Results for crystals that contain lanthanum: volume per atom and transverse speed of sound

In the table that follows, 13 crystals that contain lanthanum are listed together with their volume per atom and transverse speed of sound. These values were not measured but calculated, with MACE-MPA-0+D3(BJ) in MACE.

```
crystal	structure	volume per atom (Å³)	transverse speed of sound (km/s)
La2ZnSiO6	P4/mmm	11.290	3.69
LaScAl2O6	P-3m1	11.751	3.67
LaYTa2O8	C2	13.083	2.96
KLaHf2O6	P4/mmm	13.800	3.48
KLaC2O6	Cm	13.864	2.29
KLaHf2O6	Pmm2	13.868	3.33
LaScIn2O6	P-3m1	14.450	2.87
LaAlAu2O4	C2/m	14.553	2.03
LaTaPb2O6	C2/m	15.488	2.05
La5YO9	P3m1	15.694	2.28
La4C4S3O	Cm	21.036	2.07
La4Pt4Bi3Sb	P-43m	26.575	1.76
K2LaScTe4	C2/m	34.433	1.93
```

The largest volume per atom in the table was that of K2LaScTe4, 34.433 Å³, and the smallest was that of La2ZnSiO6, 11.290 Å³. The volume per atom and the transverse speed of sound largely ran against each other: a larger volume per atom usually came with a lower transverse speed of sound. This did not hold for La5YO9 and LaAlAu2O4. The volume per atom of La5YO9 was larger (15.694 Å³ against 14.553 Å³), while its transverse speed of sound was higher (2.28 km/s against 2.03 km/s). The crystals KLaHf2O6 (P4/mmm) and KLaC2O6 had nearly the same volume per atom, 13.800 Å³ and 13.864 Å³, but clearly different values of the transverse speed of sound: 3.48 km/s and 2.29 km/s.